## Computed density and mean nearest-neighbour distance across crystals that contain boron

Calculated density and mean nearest-neighbour distance for 14 crystals that contain boron (MACE-MPA-0, MACE). Mean atomic masses were taken from the formulae and are not outputs of the runs.

```
crystal     structure  density (g/cm³)  mean atomic mass (u)  mean nearest-neighbour distance (Å)
Zn2AgBO4        I-42m              6.0                    39                                1.738
AlRe2B2          Cmmm             13.4                    84                                2.103
GaInB2N4           Pm              5.0                    33                                1.628
YFeCoB2         I-4m2              6.2                    45                                2.180
LiBC         P6_3/mmc              2.1                    10                                1.848
GaB2P3           Imm2              3.6                    31                                2.038
WMoB2          I4_1md             11.9                    75                                2.100
Al3Ga2BN6        P3m1              4.3                    26                                1.829
AlGaB2N4         Amm2              4.3                    22                                1.702
FeNi2B3          C2/m              7.2                    34                                1.947
In2BAs3          Imm2              5.4                    78                                2.317
FeCoB2         Pmc2_1              7.3                    34                                1.960
InB5Sb4As2       P3m1              5.8                    67                                2.232
Sc3AlB2N6          Cm              3.1                    22                                1.702
```

The mean atomic mass broadly follows the mean nearest-neighbour distance: a larger mean nearest-neighbour distance usually comes with a higher mean atomic mass. The trend fails for LiBC and GaInB2N4. Although the mean nearest-neighbour distance of LiBC is larger (1.848 Å, against 1.628 Å), its mean atomic mass is lower, at 10 u against 33 u. In2BAs3 has the largest mean nearest-neighbour distance, at 2.317 Å. GaInB2N4 has the smallest, at 1.628 Å.